This table holds calculated values of the maximum zone-centre phonon frequency without LO shift, Young's modulus and transverse speed of sound for 10 crystals that contain hafnium. All calculations used PET-OMAD-S and were run in UPET. Keep in mind that a calculation like this cannot tell whether each of these crystals can be made, and some are known only on paper.

```
crystal	max. phonon at Γ, no LO shift (cm⁻¹)	Young's modulus (GPa)	transverse speed of sound (km/s)
Hf3CN2 (P2_1/m)	633.56	409	3.49
HfTaC2 (P-3m1)	645.51	373	3.37
HfTi2V3N6 (C2/m)	644.24	372	4.36
Zr2HfCN2 (P3m1)	602.00	366	3.99
ZrHfTiN3 (P3m1)	558.49	358	3.93
HfNb7N8 (Cmmm)	635.49	355	3.85
HfB (rock salt)	493.82	268	3.07
HfV3Si4 (Pm)	475.01	248	3.86
Hf2Be2AlSb (P-6m2)	608.75	158	2.64
HfCu (R-3m)	191.51	81	1.58
```

The highest maximum zone-centre phonon frequency without LO shift belongs to HfTaC2, at 645.51 cm⁻¹. The lowest belongs to HfCu, at 191.51 cm⁻¹. The Young's modulus and the maximum zone-centre phonon frequency without LO shift broadly follow each other in this table: where one is higher, the other is mostly higher.

Compare Hf3CN2 and HfTi2V3N6: Hf3CN2 has a higher Young's modulus, 409 GPa against 372 GPa, and still its maximum zone-centre phonon frequency without LO shift of 633.56 cm⁻¹ is lower than the 644.24 cm⁻¹ of HfTi2V3N6. Zr2HfCN2 and HfNb7N8 are another exception. Zr2HfCN2 has the higher Young's modulus (366 GPa against 355 GPa), yet its maximum zone-centre phonon frequency without LO shift is lower than that of HfNb7N8 (602.00 cm⁻¹ against 635.49 cm⁻¹). If we take only the 5 crystals that contain nitrogen, the mean maximum zone-centre phonon frequency without LO shift is 614.76 cm⁻¹, compared with 482.92 cm⁻¹ for the remaining ones.